Below are the change in volume per atom and distance to the site's neighbours of 19 point defects in crystals that contain ruthenium. These were computed, not measured. We used MACE-MPA-0 as run in MACE 0.3.16.

```
crystal       crystal structure                                                             defect  change in volume (%)  mean distance to neighbours (Å)
BaRu2O6                   P-31m                                                           5.56% Cl                 2.366                            2.467
Al4RuMo                    Cmmm                                         Cd-doped, cell of 36 atoms                 1.201                            2.906
AgIrRu2                    Pmmm                                                             25% Pd                 1.727                            2.783
RuSbAs                   Pmn2_1                    12.5% Mn, −1% biaxial strain in the (010) plane                -0.176                            2.548
CoRu2Sn                 Heusler                                         Ag-doped, cell of 32 atoms                 1.079                            2.728
Ti3Ta3Cu2Ru4              P-3m1                                                           8.33% Sc                 0.601                            2.909
Al2NiRu                 Heusler                                         Si-doped, cell of 32 atoms                -0.472                            2.493
CoRu2Mo                  P4/mmm                                                             25% Ti                -0.077                            2.679
Ru3Mo                  P6_3/mmc                                                            16.7% V                -0.652                            2.712
PtRu11                     Pmm2                                                           4.55% Fe                -0.523                            2.689
Ti2Al3Ru                  I-4m2                                                           8.33% Ge                -0.220                            2.870
LaRu2P2                  I4/mmm                                         Te-doped, cell of 25 atoms                 3.593                            2.624
PtRu2                       R32                                                             25% Ni                -2.061                            2.680
ThRu2                  I4_1/amd  Co-doped, +1% biaxial strain in the (001) plane, cell of 24 atoms                -0.813                            2.631
TiAlRu2                  P4/mmm                                                           12.5% Ag                 1.868                            2.731
Ti5Al10Ru                  P4mm                                                             20% Hf                 1.732                            2.861
RuTe2                      Pa-3                                          I-doped, cell of 24 atoms                 0.588                            2.788
Al2CuRu                    Cmme                                         Pd-doped, cell of 32 atoms                 0.750                            2.723
Ru4Si3Ge                     R3                                                           6.25% Mn                -0.646                            2.700
```

The change in volume per atom was largest for Te-doped LaRu2P2 (3.593 %) and smallest for PtRu2 with 25% Ni (-2.061 %). We looked for a link between distance to the site's neighbours and change in volume per atom. The table showed none that was clear.